# Calculated electron affinity, ionisation energy and band gap of films with (110) faces

For 7 films with (110) faces, the electron affinity, ionisation energy and band gap were calculated with rev-vdW-DF2, using VASP 6.6.1. The results are given in the following table. The atomic positions and cell shapes were taken from an earlier relaxation with PBE.

| crystal | crystal structure | film | electron affinity (eV) | ionisation energy (eV) | band gap (eV) |
|---|---|---|---|---|---|
| ScAlN2(110) | P4/mmm | 4.3 Å | 2.9 | 3.8 | 0.93 |
| LuN(110) | rock salt | 10.1 Å | 2.8 | 3.4 | 0.59 |
| YPbPS(110) | P4/mmm | 5.8 Å | 3.1 | 3.4 | 0.35 |
| GeSn(110) | zinc blende | 6.6 Å, H-capped | 4.0 | 4.8 | 0.76 |
| Sc2AlN3(110) | I4/mmm | 8.8 Å | 3.1 | 3.9 | 0.75 |
| SnS(110) | Pnma | 5.7 Å | 4.5 | 5.5 | 0.97 |
| LiInTe2(110) | I-42d | 11.5 Å | 4.2 | 5.8 | 1.56 |

- The electron affinity ranged from 2.8 eV for LuN(110) to 4.5 eV for SnS(110).
- Crystals with a larger electron affinity generally also had a higher ionisation energy.
- A comparison of YPbPS(110) and ScAlN2(110) gave a contrary result: YPbPS(110) had a larger electron affinity (3.1 eV, against 2.9 eV for ScAlN2(110)), but its ionisation energy was lower (3.4 eV, against 3.8 eV).
- The 3 crystals that contain nitrogen had a mean electron affinity of 2.9 eV, against 4.0 eV for the others.